## Films that contain cadmium compared by ionisation energy, minimum direct gap and electron affinity

Calculations with LDA in PySCF provide the ionisation energy, minimum direct gap and electron affinity of the 6 films that contain cadmium shown in the table below. The geometries were not optimised in this step, having previously been relaxed with r2SCAN.

```
crystal,crystal structure,film,ionisation energy (eV),minimum direct gap (eV),electron affinity (eV)
Cd3SeS2(110),Cmc2_1,18.8 Å,5.991,1.1,4.88
CdSe(110),zinc blende,11.0 Å,5.837,1.1,4.73
Cd2TeSe(11-20),P3m1,6.7 Å,5.811,1.6,4.20
Cd2SeS(100),P4/nmm,8.0 Å,5.560,0.6,4.94
CdTe(10-10),wurtzite,7.9 Å,5.518,1.4,4.12
In4CdSb4S(11-20),R3m,9.1 Å,4.921,0.9,4.07
```

The electron affinity is largest for Cd2SeS(100), at 4.94 eV, and smallest for In4CdSb4S(11-20), at 4.07 eV. The table shows a broad tendency for the electron affinity to follow the ionisation energy: where the ionisation energy is higher, the electron affinity is usually larger too. CdSe(110) departs from this trend. Its ionisation energy is higher than that of Cd2SeS(100) (5.837 eV against 5.560 eV), yet its electron affinity is smaller (4.73 eV against 4.94 eV).